Computed values of electron affinity, surface energy and band gap for films with (100) faces that contain oxygen

Calculations with LDA in the unnamed plane-wave code were carried out for 12 films with (100) faces that contain oxygen, and the resulting electron affinity, surface energy and band gap are tabulated below.

```
crystal         crystal structure    film  electron affinity (eV)  surface energy (J/m²)  band gap (eV)
YBiTeO2(100)                 I4mm   7.8 Å                    2.93                  0.917            1.2
SiO2(100)                  rutile   8.4 Å                    4.10                  1.637            4.8
ZrTi3O8(100)                 Cmmm   9.7 Å                    6.06                  1.130            1.6
TiO2(100)                    C2/m  11.5 Å                    5.00                  0.954            2.8
Sr2ZrTiO6(100)               I4/m   5.6 Å                    2.08                  1.187            3.6
Bi2SeO2(100)               I4/mmm   3.9 Å                    3.68                  0.559            1.5
SiGeN2O(100)                 P2_1   9.5 Å                    3.99                  1.917            3.0
BaBiClO2(100)                Cmcm  11.6 Å                    4.43                  1.023            1.8
Sr2HfSnO6(100)               I4/m  11.3 Å                    3.56                  1.445            2.8
ZrSi3O8(100)                 Cmmm   8.9 Å                    5.08                  1.434            2.0
HfO2(100)                P4_2/nmc   8.8 Å                    2.13                  1.822            3.3
CeO2(100)                I4_1/amd   6.4 Å                    3.66                  0.835            1.7
```

Of the crystals listed, SiO2(100) has the largest band gap (4.8 eV), while YBiTeO2(100) has the smallest band gap (1.2 eV). A tendency can be seen in the table: where the band gap is larger, the surface energy is usually higher too. Exceptions do occur. For SiO2(100), a band gap of 4.8 eV is found together with a surface energy of 1.637 J/m², and for SiGeN2O(100), a band gap of 3.0 eV together with a surface energy of 1.917 J/m². Thus SiO2(100) has the larger band gap, but its surface energy is lower.